**Calculated outward shift of the neighbours and defect formation energy of copper vacancies**

Included here are 12 copper vacancies, each with its outward shift of the neighbours and defect formation energy. The calculations were carried out in UPET at the PET-OMat-S level.

```
crystal      crystal structure                                                defect  mean outward shift of neighbours (Å)  defect formation energy (eV)
ZrCuSiAs                P4/nmm                          Cu vacancy, cell of 31 atoms                                 -0.04                           0.1
Al4Cu9                   P-43m            Cu vacancy (site 4 of 6), cell of 51 atoms                                 -0.08                           0.4
Cu2AuPd6Sn3               Pmmm                          Cu vacancy, cell of 23 atoms                                 -0.01                           0.4
Al2Cu                     Cmmm                          Cu vacancy, cell of 35 atoms                                 -0.02                           0.6
SrCuP                 P6_3/mmc                          Cu vacancy, cell of 23 atoms                                  0.08                           0.6
SrCaCu2P2                P-3m1                          Cu vacancy, cell of 23 atoms                                  0.05                           0.7
VCu3Se4                  P-43m                          Cu vacancy, cell of 31 atoms                                 -0.09                           0.7
Al8Cu3Rh                    C2  Cu vacancy (next to 8 Al and 2 Cu), cell of 35 atoms                                 -0.06                           0.8
CuIr                   WC type                          Cu vacancy, cell of 35 atoms                                 -0.03                           1.1
Cr2CuS4                 spinel                          Cu vacancy, cell of 27 atoms                                 -0.04                           1.2
Co2CuS4                 spinel                          Cu vacancy, cell of 27 atoms                                  0.00                           1.3
TiNiCu                    I4mm                          Cu vacancy, cell of 26 atoms                                 -0.03                           1.4
```

The values of outward shift of the neighbours span from -0.09 Å (the Cu vacancy in VCu3Se4) up to 0.08 Å (the Cu vacancy in SrCuP). The defect formation energy of a crystal here gives little indication of its outward shift of the neighbours. The pure elements serve as the source and sink of exchanged atoms, and all defects are neutral.